The table below lists the outward shift of the neighbours, maximum atomic spin moment, defect formation energy and gap between filled and empty levels of 9 silicon vacancies in crystals that contain oxygen, calculated with PBEsol in VASP.

```
crystal   crystal structure                                      defect  mean outward shift of neighbours (Å)  max. spin moment of an atom (μB)  defect formation energy (eV)  gap between filled and empty levels (eV)
MgSiO3                 C2/m                Si vacancy, cell of 29 atoms                                  0.24                              0.26                        10.932                                      0.00
Li2SiO3              Cmc2_1                Si vacancy, cell of 35 atoms                                 -0.14                              0.72                        11.352                                      0.43
YTaSi2O8                I-4  Si vacancy (site 1 of 2), cell of 23 atoms                                  0.26                              0.57                        13.841                                      0.04
SnSiO4              P-42_1m                Si vacancy, cell of 23 atoms                                  0.13                              0.53                        13.899                                      0.00
Y2Si2O7                C2/m                Si vacancy, cell of 32 atoms                                 -0.26                              0.79                        14.323                                      0.75
Al2SiO5                 P-1  Si vacancy (site 1 of 2), cell of 31 atoms                                  0.16                              0.73                        15.206                                      0.10
ZrSiO4             I4_1/amd                Si vacancy, cell of 35 atoms                                  0.04                              0.71                        15.295                                      0.00
Si3SnO8                  C2  Si vacancy (site 1 of 2), cell of 23 atoms                                 -0.22                              0.76                        15.951                                      0.84
Si3GeO8                 P-4  Si vacancy (site 2 of 2), cell of 23 atoms                                  0.08                              0.70                        16.706                                      0.21
```

Crystals with a larger maximum atomic spin moment tend to have a larger gap between filled and empty levels as well, though the trend is not strict. Among the crystals that break the pattern are the Si vacancy in ZrSiO4 and the Si vacancy in YTaSi2O8, where a larger maximum atomic spin moment for the Si vacancy in ZrSiO4 (0.71 μB against 0.57 μB) goes with a smaller gap between filled and empty levels (0.00 eV against 0.04 eV). The crystals the Si vacancy in Li2SiO3 and the Si vacancy in ZrSiO4 have nearly the same maximum atomic spin moment, 0.72 μB and 0.71 μB, but their gap between filled and empty levels differs clearly, at 0.43 eV and 0.00 eV. All defects are treated as neutral, with energies given for atoms exchanged with the pure elements.